The following table collects calculated density of states near the Fermi level, density, formation energy and volume per atom for 8 crystals that contain tin. We obtain them with PBEsol in VASP 6.6.1.

```
crystal           DOS within 0.2 eV of the Fermi level (states/eV per atom)  density (g/cm³)  formation energy (eV/atom)  volume per atom (Å³)
SiSn2Pb (P-4m2)                                                       0.130            6.131                      0.2170                 32.01
Ge5SnPb4 (I-4)                                                        0.137            7.034                      0.2363                 30.94
Sn2O (I4_1/amd)                                                       0.256            7.321                     −0.5928                 19.16
CuAuSn (I4/mmm)                                                       0.297           11.835                     −0.1299                 17.74
HfSnSe4 (R-3m)                                                        0.350            7.095                     −0.6224                 23.92
CdCu2SnO4 (I4mm)                                                      0.391            7.109                     −0.7820                 12.33
CuSnSb (Pmn2_1)                                                       0.398            7.578                      0.0207                 22.21
BaSn3 (P6_3/mmc)                                                      0.425            6.743                     −0.5455                 30.38
```

As a rule, the density is lower where the volume per atom is larger. CuSnSb runs against this tendency: its volume per atom is larger than that of CdCu2SnO4 (22.21 Å³ against 12.33 Å³), yet its density is higher (7.578 g/cm³ against 7.109 g/cm³). Heavier atoms explain the higher density of CuSnSb: their mean mass is 101.3 u, against 52.8 u in CdCu2SnO4. This difference exceeds the effect of its larger volume per atom. Of all entries, SiSn2Pb has the largest volume per atom, at 32.01 Å³, and CdCu2SnO4 the smallest volume per atom, at 12.33 Å³.